### Calculated band gaps of crystals that contain lead

This section reports the band gaps of 10 crystals that contain lead. The values were computed at the PBEsol level using FLEUR. The column of mean atomic masses is derived from the formula, not from the calculations.

```
crystal,structure,band gap (eV),mean atomic mass (u)
CsPbBr3,Pnma,2.8,116.0
ZnWPb2O6,Fm-3m,2.6,76.0
TiSnPb2O6,I4mm,2.4,67.7
TlPbBrCl2,Pmma,2.0,112.5
Pb5TeSe4,C2/m,0.3,147.9
Na2InPb,F-43m,0.0,92.0
SnPbSeS,P4/mmm,0.0,109.2
CaNb2PbO6,P4/mmm,0.0,52.9
Hg2GePbO6,R-3,0.0,77.7
PbTe,Cmcm,0.0,167.4
```

The mean atomic mass and the band gap appear to vary independently of each other within this set. The calculations leave open whether all of these crystals can be made. Some exist only on paper.